For 21 crystals that contain strontium, the table gives net spin moment per atom and volume per atom as calculated with PBEsol in VASP. The mean atomic mass needs no calculation of the crystal, since the formula fixes it.

```
crystal                    mean atomic mass (u)  net moment per atom (μB)  volume per atom (Å³)
Ba3Sr3Co2N6 (P-6)                         62.63                      0.19                20.036
SrEuNF (R3m)                              68.15                      1.74                17.504
Sr2PrSbO6 (Fm-3m)                         53.39                      0.20                15.140
Sr2RuBiO6 (Fm-3m)                         58.13                      0.30                14.556
SrFeCuO3 (P2/m)                           42.50                      0.50                13.691
Sr3Fe2O5 (Immm)                           45.45                      0.50                13.542
SrLiFeO3 (P2/m)                           33.07                      0.50                12.742
SrCaScReO6 (F-43m)                        45.49                      0.07                12.586
Sr4MgCr3O10 (I-4m2)                       38.38                      0.44                12.571
SrEu2P2O8 (R-3m)                          44.73                      1.08                12.478
SrCaZrVO6 (Pmmm)                          36.59                      0.10                12.438
Sr2NbRuO6 (P4/mcc)                        46.52                      0.06                12.399
Sr2VSbO6 (Fm-3m)                          44.39                      0.20                12.384
Sr2ZnOsO6 (Fm-3m)                         52.68                      0.20                12.356
SrCeAlO4 (I4mm)                           45.53                      0.14                12.198
SrCaZrMnO6 (Pmmm)                         36.99                      0.30                12.184
Sr2CaRu3O9 (P4/mmm)                       44.17                      0.33                11.854
SrEuTi2O6 (P4/mmm)                        43.13                      0.68                11.746
SrMnO3 (C222_1)                           38.11                      0.60                11.561
Sr4Fe3MoO12 (P4/mmm)                      40.30                      0.50                11.439
SrCrO3 (cubic perovskite)                 37.52                      0.00                10.845
```

At the top of the range, SrEuNF reaches a net spin moment per atom of 1.74 μB. At the bottom stands SrCrO3 with 0.00 μB. The net spin moment per atom does not follow the mean atomic mass in any clear way across these crystals. A clear contrast appears between SrEu2P2O8 and Sr2VSbO6: nearly equal in mean atomic mass (44.73 u, 44.39 u), they differ in net spin moment per atom (1.08 μB, 0.20 μB).